Listed below are the density of states near the Fermi level, maximum shift of a host atom and outward shift of the neighbours of 20 point defects in crystals that contain titanium, as calculated using r2SCAN and the unnamed code.

| crystal | crystal structure | defect | DOS within 0.4 eV of the Fermi level (states/eV per atom) | max. shift of a host atom (Å) | mean outward shift of neighbours (Å) |
|---|---|---|---|---|---|
| TiGe2 | Fddd | Ti vacancy, cell of 35 atoms | 0.423 | 0.13 | -0.05 |
| Ti3AlN4 | P3m1 | Al vacancy, cell of 31 atoms | 0.377 | 0.88 | 0.35 |
| Ti2VCN2 | P3m1 | Ti vacancy (next to 6 N), cell of 23 atoms | 0.323 | 0.16 | 0.07 |
| TiTaSi4 | Amm2 | Si vacancy (site 2 of 4), cell of 29 atoms | 0.306 | 0.28 | -0.06 |
| HfTi2CN2 | I4/mmm | Hf-on-Ti antisite, cell of 30 atoms | 0.333 | 0.07 | 0.03 |
| ZrHf3Ti2N6 | C2/m | Ti-on-Hf antisite (site 1 of 2), cell of 24 atoms | 0.384 | 0.05 | -0.02 |
| Ti3Ta3Cu2Ru4 | P-3m1 | Ti vacancy (8-fold site), cell of 35 atoms | 0.485 | 0.10 | 0.03 |
| Ti2C | Fd-3m | Ti vacancy, cell of 23 atoms | 0.644 | 0.08 | 0.08 |
| Zr2HfTi2N5 | Cm | Ti vacancy (site 1 of 2), cell of 29 atoms | 0.256 | 0.16 | 0.13 |
| ZrTi7N4 | Amm2 | N vacancy (site 1 of 3), cell of 23 atoms | 0.578 | 0.06 | 0.03 |
| Ti3CN2 | C2/m | Ti vacancy (site 3 of 4), cell of 35 atoms | 0.281 | 0.11 | 0.07 |
| Ti5SnN6 | C2/m | Sn-on-Ti antisite (site 2 of 3), cell of 24 atoms | 0.431 | 0.16 | 0.00 |
| ThTiB4 | Cmmm | Ti vacancy, cell of 23 atoms | 0.315 | 0.15 | 0.04 |
| TiTaCN | R3m | N-on-C antisite, cell of 28 atoms | 0.331 | 0.04 | 0.02 |
| ZrTi3Si4 | Cmc2_1 | Zr vacancy, cell of 31 atoms | 0.449 | 0.17 | -0.12 |
| ZrHfTiN3 | Imm2 | Ti-on-Hf antisite, cell of 30 atoms | 0.396 | 0.09 | -0.01 |
| Zr2HfTiN4 | P2/m | Ti-on-Hf antisite, cell of 32 atoms | 0.374 | 0.05 | -0.02 |
| ZrHf2Ti2N5 | C2/m | Hf-on-Ti antisite, cell of 30 atoms | 0.364 | 0.06 | 0.01 |
| LiTiO2 | R-3m | O vacancy, cell of 27 atoms | 0.386 | 0.13 | 0.04 |
| TiAlNi2 | Heusler | Ni vacancy, cell of 31 atoms | 0.746 | 0.08 | -0.04 |

Among the crystals considered, the Al vacancy in Ti3AlN4 has the largest maximum shift of a host atom (0.88 Å) and the N-on-C antisite in TiTaCN the smallest (0.04 Å). In the present data, the maximum shift of a host atom gives no reliable indication of the density of states near the Fermi level.